This entry collects 8 films with (010) faces. For each one, the electron affinity, minimum direct gap and ionisation energy were calculated with HSE03, and the runs were done in VASP 6.6.1. Be aware that the structures were not relaxed with the same method. The relaxation was done earlier with PBE.

| crystal | crystal structure | film | electron affinity (eV) | minimum direct gap (eV) | ionisation energy (eV) |
|---|---|---|---|---|---|
| ZrHfO4(010) | Pmmn | 3.6 Å | 2.143 | 5.025 | 7.11 |
| TiO2(010) | Pnma | 3.8 Å | 3.892 | 4.867 | 8.74 |
| TeO2(010) | P2_12_12_1 | 7.7 Å | 2.654 | 4.068 | 6.63 |
| ZrTiO4(010) | P2_12_12 | 12.8 Å | 3.509 | 4.001 | 7.51 |
| AlAgSeS(010) | Cc | 4.2 Å | 3.271 | 3.748 | 6.76 |
| HfO2(010) | P2_1/c | 10.4 Å | 1.797 | 2.730 | 4.53 |
| ZnSnAsP(010) | Cc | 8.2 Å | 4.270 | 1.423 | 5.34 |
| Ba3Cd2Sb4(010) | C2/m | 4.9 Å | 2.603 | 1.019 | 3.48 |

There is a general tendency for a higher ionisation energy to go with a larger minimum direct gap. Do not expect it to hold for every pair. A case that breaks the pattern is TiO2(010). Its ionisation energy of 8.74 eV is higher than the 7.11 eV of ZrHfO4(010), and yet its minimum direct gap, at 4.867 eV, is smaller than the 5.025 eV of ZrHfO4(010).

At 5.025 eV, ZrHfO4(010) tops the table in minimum direct gap, while Ba3Cd2Sb4(010) sits at the bottom with 1.019 eV. The 5 crystals that contain oxygen have a mean minimum direct gap of 4.138 eV. The others average 2.063 eV.